Calculations with PBEsol in GPAW 26.7.0 give the minimum direct gap and mean nearest-neighbour distance listed below for 8 crystals that contain zirconium. The mean atomic masses are obtained from the formulas, not from the calculations.

| crystal | mean atomic mass (u) | minimum direct gap (eV) | mean nearest-neighbour distance (Å) |
|---|---|---|---|
| Zr3TiSe8 (I-42m) | 79.4 | 0.300 | 2.560 |
| ZrHfPb2O6 (I4mm) | 78.0 | 2.534 | 2.132 |
| ZrSn3Se2S6 (Cm) | 66.5 | 0.320 | 2.560 |
| Zr3Hf3N8 (R-3m) | 65.8 | 0.782 | 2.113 |
| Ba2ZrO4 (I4/mmm) | 61.4 | 3.167 | 2.246 |
| ZrHf2O6 (C222) | 60.5 | 4.676 | 1.947 |
| ZrSi5Ge6 (C2) | 55.6 | 0.400 | 2.425 |
| ZrHfTiSiS8 (I-4) | 50.2 | 0.559 | 2.298 |

Although the mean nearest-neighbour distance of ZrHfPb2O6 (2.132 Å) is close to that of Zr3Hf3N8 (2.113 Å), their minimum direct gap differs clearly: 2.534 eV against 0.782 eV. In most cases, the crystals with a larger mean nearest-neighbour distance are those with a smaller minimum direct gap. One exception concerns Ba2ZrO4 and Zr3Hf3N8. The mean nearest-neighbour distance is larger for Ba2ZrO4 (2.246 Å) than for Zr3Hf3N8 (2.113 Å), while the minimum direct gap of Ba2ZrO4, at 3.167 eV, is larger than that of Zr3Hf3N8, at 0.782 eV.